**Volumes per atom calculated for crystals of space group R3**

We report here the volumes per atom of 15 crystals of space group R3, as calculated at the PET-OMat-S level in UPET 0.3.1. The mean atomic mass given in the table is derived from the composition alone and is not a result of the calculations.

```
crystal     volume per atom (Å³)  mean atomic mass (u)
InAu4Sb                    20.81                   171
GaIn2BiSe6                 26.87                    98
MnIr3Si4                   13.53                    93
LaRuBi2O6                  15.38                    75
Co3Ni3RuGe                 11.93                    66
Co3NiGe4                   12.60                    66
TaNb5N6                    13.43                    61
MnAlBi2O6                  12.11                    60
Ga2InN3                    13.14                    49
MnIn2FeO6                  11.79                    44
MgCdGeSnO6                 11.41                    42
CoNi2TeO6                  10.86                    40
Ni3SeO6                    10.05                    35
Si3C                       14.85                    24
Mg2TiSiO6                   9.58                    22
```

Crystals with a larger volume per atom generally have a higher mean atomic mass as well. This tendency is not without exceptions. Si3C has a larger volume per atom than Co3Ni3RuGe (14.85 Å³ against 11.93 Å³), yet its mean atomic mass is lower (24 u against 66 u). At 26.87 Å³, the volume per atom of GaIn2BiSe6 is the largest in the set. The smallest value, 9.58 Å³, belongs to Mg2TiSiO6.